The rows hold 12 crystals that contain germanium. Their volume per atom, density of states near the Fermi level and density are calculated values, obtained with PBEsol in the unnamed code. Mean atomic mass comes from the formula alone, not from the calculations.

| crystal | structure | volume per atom (Å³) | DOS within 0.2 eV of the Fermi level (states/eV per atom) | mean atomic mass (u) | density (g/cm³) |
|---|---|---|---|---|---|
| GeSn4 | R-3m | 32.423 | 0.078 | 109.5 | 5.61 |
| Cu2GeO3 | Imm2 | 11.730 | 0.135 | 41.3 | 5.84 |
| ScCuGe | P-62m | 15.707 | 0.172 | 60.4 | 6.38 |
| Ge3C | P3m1 | 16.963 | 0.221 | 57.5 | 5.63 |
| Co2Ni2SiGe3 | Pm | 12.582 | 0.419 | 60.2 | 7.94 |
| Hf2V2SiGe | P4mm | 15.802 | 0.430 | 93.3 | 9.80 |
| PdGe | zinc blende | 21.334 | 0.462 | 89.5 | 6.97 |
| ZnNi2Ge | Heusler | 11.715 | 0.472 | 63.8 | 9.05 |
| LuPdGe | P6_3mc | 18.296 | 0.527 | 118.0 | 10.71 |
| Co2Pt2SiGe | P-6m2 | 12.986 | 0.698 | 101.5 | 12.97 |
| Mn2IrGe | F-43m | 12.539 | 0.721 | 93.7 | 12.41 |
| TiWGe | R3m | 15.681 | 1.016 | 101.4 | 10.74 |

Where the density of states near the Fermi level is higher, the density is mostly higher too. Compare TiWGe with Co2Pt2SiGe. The density of states near the Fermi level is 1.016 states/eV per atom for TiWGe and 0.698 states/eV per atom for Co2Pt2SiGe. The density is 10.74 g/cm³ and 12.97 g/cm³. So TiWGe has the higher density of states near the Fermi level and yet the lower density. No crystal in the table exceeds TiWGe in density of states near the Fermi level, at 1.016 states/eV per atom. None falls below GeSn4, at 0.078 states/eV per atom.